For 9 crystals of space group P2, we collect here the mean nearest-neighbour distance, shear modulus and transverse speed of sound as obtained from MACE-MPA-0 calculations carried out in MACE 0.3.16.

```
crystal      mean nearest-neighbour distance (Å)  shear modulus (GPa)  transverse speed of sound (km/s)
Zr2TiSi3O12                               1.7014                19.97                             2.637
SiSn3O8                                   1.9132                94.38                             3.847
MgTiTa2O8                                 1.9342                74.44                             3.300
MgHfTa2O8                                 1.9675                71.26                             2.975
MgZrTa2O8                                 1.9695                65.27                             3.064
TaNbBi2O8                                 2.0262                44.42                             2.333
Co4NiCu3                                  2.4724                82.87                             3.051
ZrVMoSi6                                  2.5319               122.66                             4.822
ZrHfMoSi6                                 2.5853                99.09                             3.925
```

A higher shear modulus generally goes along with a higher transverse speed of sound in this set. An example of an exception is provided by MgHfTa2O8 and MgZrTa2O8. The shear modulus is higher for MgHfTa2O8 (71.26 GPa) than for MgZrTa2O8 (65.27 GPa), but the transverse speed of sound is lower for MgHfTa2O8, at 2.975 km/s against 3.064 km/s.

Of all entries, ZrVMoSi6 shows the highest shear modulus and Zr2TiSi3O12 the lowest. For the 6 entries that contain oxygen, the mean shear modulus comes to 61.62 GPa. The other entries average 101.54 GPa.